The shear modulus and density of crystals with the half-Heusler structure from calculations

Below, the table shows the shear modulus and density of 12 crystals with the half-Heusler structure, as we calculate them with WC in GPAW.

| crystal | shear modulus (GPa) | density (g/cm³) |
|---|---|---|
| HfInAu | 57 | 12.4 |
| HfNiSn | 84 | 10.7 |
| HfNiGe | 89 | 10.5 |
| TiInAu | 46 | 9.8 |
| ScNiBi | 60 | 8.8 |
| ZrNiSn | 79 | 8.0 |
| ZrCoAs | 89 | 7.8 |
| ScNiSb | 73 | 6.8 |
| ScPdAs | 43 | 6.7 |
| ZrCoP | 90 | 6.7 |
| ScPdP | 42 | 5.8 |
| ScNiP | 77 | 5.0 |

We find no clear connection between the density and the shear modulus of these crystals.